# Net spin moment per atom, density of states near the Fermi level and degree of spin polarisation near the Fermi level across crystals of space group I4/mmm

Below are the net spin moment per atom, density of states near the Fermi level and degree of spin polarisation near the Fermi level of 10 crystals of space group I4/mmm, each calculated with PBEsol using GPAW. All calculations start from structures relaxed with PBE.

```
crystal   net moment per atom (μB)  DOS within 0.2 eV of the Fermi level (states/eV per atom)  degree of spin polarisation (%)
BaCr2As2                      0.93                                                      0.753                             24.8
FePd3                         1.01                                                      0.748                             43.3
LaCo2As2                      0.33                                                      0.619                              2.7
Sr2CrO4                       0.28                                                      0.393                             95.2
LuFe2B2                       0.55                                                      0.578                             17.4
Co2Au                         1.15                                                      0.879                             66.8
MgFe2B2                       0.46                                                      0.459                             45.6
Sr2RhO4                       0.14                                                      0.477                             36.8
CsMn2P2                       0.72                                                      0.675                             68.6
Mn2Au                         2.30                                                      0.718                              1.9
```

Of all entries, Mn2Au shows the largest net spin moment per atom, 2.30 μB. At the other end is Sr2RhO4, with 0.14 μB. On the whole, the net spin moment per atom follows the density of states near the Fermi level: a higher density of states near the Fermi level mostly comes with a larger net spin moment per atom. I note an exception in BaCr2As2 and Mn2Au. The density of states near the Fermi level is 0.753 states/eV per atom for BaCr2As2 and 0.718 states/eV per atom for Mn2Au, and the net spin moment per atom is 0.93 μB and 2.30 μB, so the net spin moment per atom of BaCr2As2 is smaller.